The table below lists formation energy, mean nearest-neighbour distance and shear modulus for 8 crystals of space group I4/m. All values are calculated, using PET-MAD-S 1.6 in UPET.

```
crystal      formation energy (eV/atom)  mean nearest-neighbour distance (Å)  shear modulus (GPa)
V4N5                             -1.165                                1.947                160.9
Sc4GaN5                          -1.789                                2.196                142.8
Cs4SnPb3I12                      -1.309                                3.330                  6.8
Sc4InN5                          -1.761                                2.215                140.6
Sc5PN4                           -1.926                                2.200                131.6
Sc4AlN5                          -2.011                                2.139                166.0
Cs4Sn3PbI12                      -1.243                                3.306                  7.4
TaNb4N5                          -1.186                                2.159                109.4
```

For shear modulus, Sc4AlN5 is at the top with 166.0 GPa. Cs4SnPb3I12 is at the bottom with 6.8 GPa. There is a rough inverse trend. A higher shear modulus mostly comes with a smaller mean nearest-neighbour distance. Compare Sc4InN5 with TaNb4N5. Sc4InN5 has a higher shear modulus (140.6 GPa against 109.4 GPa). Its mean nearest-neighbour distance, though, is larger: 2.215 Å against 2.159 Å. In Sc4AlN5 166.0 GPa, Sc4GaN5 142.8 GPa, Sc4InN5 140.6 GPa, one element is replaced by the next one down its group. Each step lowers the shear modulus. I split the table. The 4 crystals that contain scandium average 145.2 GPa in shear modulus. The remaining ones average 71.1 GPa.